With r2SCAN+D3(BJ) in the unnamed code, the transverse speed of sound, effective electron mass and volume per atom were calculated for 11 crystals that contain zinc. The table collects the results.

| crystal | transverse speed of sound (km/s) | electron mass (mₑ) | volume per atom (Å³) |
|---|---|---|---|
| Zn3Hg3TeSe3S2 (P31m) | 1.7 | 0.057 | 25.195 |
| Zn3TeS2 (I-4m2) | 2.5 | 0.173 | 21.979 |
| K2MgZnF6 (Fm-3m) | 3.5 | 0.530 | 12.771 |
| NaScZn4N4 (P2/m) | 3.9 | 0.180 | 11.165 |
| ScZn2Ga3O8 (R-3m) | 3.8 | 0.288 | 10.614 |
| Sc2ZnO4 (spinel) | 4.3 | 0.479 | 11.752 |
| ScZnGaO4 (Imma) | 3.9 | 0.314 | 10.996 |
| Sc3Zn2GaO8 (R-3m) | 4.0 | 0.348 | 11.376 |
| Zn3Hg3Te2Se3S (P31m) | 1.7 | 0.049 | 26.762 |
| Sc3ZnGaCdO8 (R3m) | 3.5 | 0.342 | 11.948 |
| ZnGaIn3CdO8 (R3m) | 2.9 | 0.214 | 12.592 |

Averaged over the 3 crystals that contain sulfur, the transverse speed of sound is 2.0 km/s, against 3.7 km/s for the rest. As a tendency, volume per atom drops as transverse speed of sound grows. Entries with a higher transverse speed of sound generally show a smaller volume per atom. Against this tendency, Sc2ZnO4 has a higher transverse speed of sound than ScZn2Ga3O8 (4.3 km/s against 3.8 km/s) but a larger volume per atom (11.752 Å³ against 10.614 Å³).